## How crystals that contain selenium compare: bulk modulus, elastic constant C33 and Poisson's ratio

We calculated the bulk modulus, elastic constant C33 and Poisson's ratio of 8 crystals that contain selenium. The method was SevenNet-l3i5, and the program was SevenNet. The results fill the table below. Not every crystal here may be possible to make. Calculations of this kind cannot settle that, and some of these crystals exist only on paper.

| crystal | bulk modulus (GPa) | C33 (GPa) | Poisson's ratio |
|---|---|---|---|
| Mg4TeSeS2 (P3m1) | 44.73 | 69 | 0.33 |
| Mg6Se5S (R3) | 46.34 | 74 | 0.33 |
| Cd6Se5S (R3) | 46.57 | 75 | 0.36 |
| Hg4SeS3 (P3m1) | 46.79 | 74 | 0.37 |
| Mg2Zn2SeS3 (P3m1) | 57.69 | 100 | 0.34 |
| ZnCu2GeSe4 (I-4) | 58.96 | 76 | 0.34 |
| Zn7Se5S2 (R3m) | 62.01 | 108 | 0.33 |
| Sc4Se3O3 (R32) | 96.57 | 111 | 0.38 |

Crystals with a higher elastic constant C33 mostly have a higher bulk modulus as well. The rule is not strict, though. The tendency does not hold for Cd6Se5S and Hg4SeS3. With 75 GPa against 74 GPa, Cd6Se5S has the higher elastic constant C33, but with 46.57 GPa against 46.79 GPa, its bulk modulus is lower. At the top for bulk modulus stands Sc4Se3O3, with 96.57 GPa. At the bottom stands Mg4TeSeS2, with 44.73 GPa.